The table lists the minimum direct gaps of 9 crystals of space group R3m, calculated with rSCAN in GPAW 26.7.0. All calculations use structures relaxed beforehand with rev-vdW-DF2. The mean atomic mass column derives from the formula of each crystal, not from the calculations.

| crystal | minimum direct gap (eV) | mean atomic mass (u) |
|---|---|---|
| Ga2PI | 1.2 | 74.33 |
| BN | 5.3 | 12.41 |
| BiSbTe2Se | 0.2 | 132.98 |
| HgSnS2 | 1.3 | 95.86 |
| GeS | 0.5 | 52.34 |
| Ga2PCl | 2.0 | 51.47 |
| Ga2PF | 1.3 | 47.35 |
| Ga2PBr | 1.7 | 62.58 |
| GeSe | 0.5 | 75.80 |

Crystals with a higher mean atomic mass mostly have a smaller minimum direct gap. HgSnS2 departs from this tendency: its mean atomic mass is higher than that of GeS (95.86 u against 52.34 u), yet its minimum direct gap is larger (1.3 eV against 0.5 eV).